Below are elastic constant C13 and electronic permittivity of 8 crystals of space group P-6m2 that contain oxygen, calculated with PBEsol using the unnamed plane-wave code.

| crystal | C13 (GPa) | electronic relative permittivity |
|---|---|---|
| LaScO3 | 51.2 | 4.0 |
| LaLuO3 | 52.8 | 3.7 |
| YGaIn2O6 | 101.8 | 4.7 |
| LuGaIn2O6 | 105.2 | 4.8 |
| LuSc2AlO6 | 110.7 | 4.4 |
| ScGaIn2O6 | 113.8 | 4.7 |
| AlGaIn2O6 | 135.6 | 4.3 |
| Sc2AlGaO6 | 143.5 | 4.3 |

I see no consistent link between the elastic constant C13 and the electronic permittivity in these data. At 143.5 GPa, the elastic constant C13 of Sc2AlGaO6 is the highest here. The elastic constant C13 of LaScO3, 51.2 GPa, is the lowest.